**Calculated mean nearest-neighbour distance, density of states near the Fermi level and density for crystals of space group P4mm**

This table collects 13 crystals of space group P4mm. Their mean nearest-neighbour distance, density of states near the Fermi level and density were calculated with GPAW at the PBEsol level. Mean atomic masses are taken from the formulas and are not part of the calculated output.

| crystal | mean nearest-neighbour distance (Å) | DOS within 0.2 eV of the Fermi level (states/eV per atom) | density (g/cm³) | mean atomic mass (u) |
|---|---|---|---|---|
| NaLiFe2P2 | 2.3977 | 0.4 | 3.808 | 34 |
| KSnO3 | 2.1485 | 1.0 | 4.156 | 41 |
| ZnAlCd | 2.6764 | 0.3 | 6.269 | 68 |
| TiAlCoCu | 2.4984 | 0.7 | 6.452 | 49 |
| LiLaCu4Ge4 | 2.5346 | 0.4 | 6.725 | 69 |
| YTaCu2Si4 | 2.5158 | 0.3 | 6.819 | 64 |
| MgV3Cu3Pd | 2.5760 | 0.6 | 7.393 | 59 |
| GaTlTeSe | 3.0481 | 0.4 | 7.934 | 120 |
| Al3NiCuPt | 2.5477 | 0.3 | 8.443 | 66 |
| MnCoNiPd | 2.5083 | 1.0 | 9.401 | 70 |
| Al3CuPtIr | 2.5935 | 0.3 | 10.829 | 89 |
| TiNiPtRu | 2.5698 | 1.1 | 12.332 | 101 |
| LuYAu2Bi4 | 3.0850 | 0.4 | 12.414 | 187 |

As a rule of thumb for this set, the higher the mean atomic mass, the larger the mean nearest-neighbour distance, with some exceptions. An example that goes the other way: the mean atomic mass of MnCoNiPd (70 u) is higher than that of MgV3Cu3Pd (59 u), and still MnCoNiPd has a smaller mean nearest-neighbour distance, 2.5083 Å compared with 2.5760 Å. Among the crystals in the table, LuYAu2Bi4 has the largest mean nearest-neighbour distance at 3.0850 Å, and KSnO3 has the smallest at 2.1485 Å.